**Table of maximum atomic spin moments for crystals that contain lithium**

This table gives the maximum atomic spin moments of 16 crystals that contain lithium. The values come from r2SCAN calculations run in VASP. A prior relaxation with PBE+U provided the structures for these calculations. The mean atomic mass is not a result of the calculations. It follows from the formula.

| crystal | structure | mean atomic mass (u) | max. spin moment of an atom (μB) |
|---|---|---|---|
| Li3VF6 | P2_1/c | 19 | 1.86 |
| LiVF6 | P2_1/c | 21 | 0.00 |
| Li2VCrO4 | C2/c | 23 | 2.90 |
| Li4Fe3CoO8 | C2/m | 24 | 4.12 |
| Li4V3Mn3O12 | F222 | 24 | 3.97 |
| Li5V2Fe5O12 | C2 | 25 | 4.08 |
| LiAl2Co3O8 | R3m | 26 | 0.00 |
| LiCoNiF6 | P4_2nm | 27 | 3.20 |
| Li4NbNi3O8 | R-3m | 27 | 1.44 |
| Li2CrCdF7 | Ima2 | 28 | 2.86 |
| Li3NbNi4O8 | C2/m | 30 | 1.65 |
| Rb2Li3CrO4 | Ibam | 31 | 2.73 |
| BaLiNiF6 | P-31c | 35 | 1.01 |
| Li2V3HgO8 | P-1 | 35 | 1.87 |
| RbLiFeO2 | C2/m | 36 | 3.52 |
| LiLa4VO8 | Cmmm | 53 | 1.72 |

Knowing the maximum atomic spin moment of a crystal here gives no clear hint about its mean atomic mass. Li3VF6 and Li2V3HgO8 agree closely in maximum atomic spin moment, with 1.86 μB and 1.87 μB. They differ clearly in mean atomic mass, with 19 u and 35 u. For the 3 crystals that contain iron, the maximum atomic spin moment averages 3.91 μB. For all others it averages 1.94 μB.